# Formation energy, basal-plane Drude plasma energy and basal-plane product of resistivity and mean free path of crystals of two elements

The table lists 10 crystals of two elements with their formation energy, basal-plane Drude plasma energy and basal-plane product of resistivity and mean free path. We calculate all values with AM05 in VASP.

| crystal | structure | formation energy (eV/atom) | basal-plane Drude plasma energy (eV) | basal-plane product of resistivity and mean free path (×10⁻¹⁶ Ω m²) |
|---|---|---|---|---|
| TiAl3 | I4/mmm | −0.411 | 4.36 | 14.112 |
| AlRe2 | I4/mmm | −0.255 | 5.11 | 11.131 |
| MoP | WC type | −0.768 | 5.32 | 12.252 |
| TaMo2 | CdI2 type | −0.110 | 7.55 | 7.730 |
| NbRh | P4/mmm | −0.425 | 7.68 | 5.685 |
| AlAu2 | I4/mmm | −0.353 | 7.92 | 9.831 |
| AlB2 | P6/mmm | −0.072 | 8.34 | 10.892 |
| TaRe2 | CdI2 type | −0.040 | 8.41 | 5.346 |
| Al3Ag | I4/mmm | 0.016 | 10.33 | 6.451 |
| AlP2 | P6/mmm | 0.279 | 12.54 | 4.558 |

The basal-plane product of resistivity and mean free path ranges from 4.558 ×10⁻¹⁶ Ω m² for AlP2 to 14.112 ×10⁻¹⁶ Ω m² for TiAl3. As a rule, a larger basal-plane product of resistivity and mean free path comes with a lower basal-plane Drude plasma energy. The rule is a tendency, not a law. TaMo2 has a basal-plane product of resistivity and mean free path of 7.730 ×10⁻¹⁶ Ω m² and a basal-plane Drude plasma energy of 7.55 eV. AlB2 has a larger basal-plane product of resistivity and mean free path, 10.892 ×10⁻¹⁶ Ω m². Its basal-plane Drude plasma energy, 8.34 eV, is nonetheless higher. This pair goes against the trend.